# Calculated minimum direct gaps of crystals that contain oxygen

The following values of minimum direct gaps were obtained from LDA calculations in SIESTA 5.4.2 for 12 crystals that contain oxygen. The crystal structures had been relaxed with rev-vdW-DF2 before these calculations. The column of mean atomic mass requires no calculation, as it is determined by the formula.

| crystal | structure | mean atomic mass (u) | minimum direct gap (eV) |
|---|---|---|---|
| ZnSnO2 | P4mm | 54 | 1.86 |
| HfSnO3 | R-3 | 69 | 3.15 |
| ZnSnO2 | P2_1/m | 54 | 1.42 |
| CdPbO2 | P4mm | 88 | 1.56 |
| CrWO6 | P2_1/m | 41 | 1.49 |
| MgSn3O4 | Cm | 56 | 1.34 |
| Mg3PbO4 | I4mm | 43 | 1.34 |
| ZrGeO3 | I4/m | 42 | 1.82 |
| PtGeO2 | P4mm | 75 | 0.84 |
| GePbO2 | Cmc2_1 | 78 | 1.67 |
| WMo3O12 | Pm | 41 | 2.15 |
| ScTaPb2O6 | Pmm2 | 74 | 2.65 |

Of all crystals listed, HfSnO3 has the largest minimum direct gap (3.15 eV), while PtGeO2 has the smallest (0.84 eV). Within this table, the minimum direct gap and the mean atomic mass appear to be unrelated.